Computed minimum direct gap, volume per atom and bulk modulus of crystals of space group P-43m

For 7 crystals of space group P-43m, the minimum direct gap, volume per atom and bulk modulus were calculated with GFN1-xTB in tblite. The results are given below.

| crystal | minimum direct gap (eV) | volume per atom (Å³) | bulk modulus (GPa) |
|---|---|---|---|
| Cu3AgBr4 | 2.10 | 26.1 | 47.55 |
| SiGe7 | 0.19 | 24.0 | 70.39 |
| LiAg3Cl4 | 3.07 | 24.6 | 37.58 |
| SiC7 | 4.64 | 7.0 | 393.30 |
| Si3Ge5 | 0.33 | 23.4 | 74.13 |
| SiGe3C4 | 2.99 | 12.1 | 173.21 |
| Si5Ge3 | 0.25 | 22.8 | 79.08 |

The largest and smallest values of bulk modulus are found for SiC7 (393.30 GPa) and LiAg3Cl4 (37.58 GPa) respectively. There is an inverse tendency: where the volume per atom is larger, the bulk modulus is usually lower. The tendency does not hold for Cu3AgBr4 and LiAg3Cl4. Although Cu3AgBr4 has a larger volume per atom (26.1 Å³ against 24.6 Å³), its bulk modulus is higher (47.55 GPa against 37.58 GPa).